## Table of formation energy and minimum direct gap for crystals that contain indium

Using Quantum ESPRESSO and PBE, the formation energy and minimum direct gap were calculated for 15 crystals that contain indium, as listed in the table below.

| crystal | formation energy (eV/atom) | minimum direct gap (eV) |
|---|---|---|
| Ga2In3BN6 (Cm) | -0.07 | 0.39 |
| In6AsP5 (R3) | -0.23 | 0.30 |
| ScGa3In4N8 (Pm) | -0.28 | 0.52 |
| GaInP2 (Pmn2_1) | -0.30 | 0.79 |
| GaInP2 (Pmc2_1) | -0.31 | 0.82 |
| Al3In2B3N8 (Pm) | -0.48 | 0.90 |
| In2S3 (Ia-3) | -0.52 | 0.62 |
| YGa4InN6 (Cm) | -0.52 | 1.38 |
| CsInI2 (P-3m1) | -1.10 | 2.56 |
| TaInGe2O6 (P4/mmm) | -1.43 | 1.62 |
| Ga2InBiO6 (R3) | -1.51 | 2.50 |
| Zn2GaIn3O8 (Cm) | -1.55 | 0.83 |
| Sr2InAgO4 (P4/mmm) | -1.78 | 1.67 |
| ScZn4InO7 (P6_3/mmc) | -1.81 | 1.24 |
| YInSi2O7 (C2) | -2.74 | 3.55 |

In general, where the minimum direct gap is larger, the formation energy is lower, with some exceptions. CsInI2 does not fit this tendency. Its minimum direct gap is larger than that of ScZn4InO7 (2.56 eV against 1.24 eV), yet its formation energy is higher (-1.10 eV/atom against -1.81 eV/atom). With a minimum direct gap of 0.82 eV, GaInP2 (Pmc2_1) is very close to Zn2GaIn3O8 at 0.83 eV. In formation energy, however, the two are well apart, at -0.31 eV/atom and -1.55 eV/atom.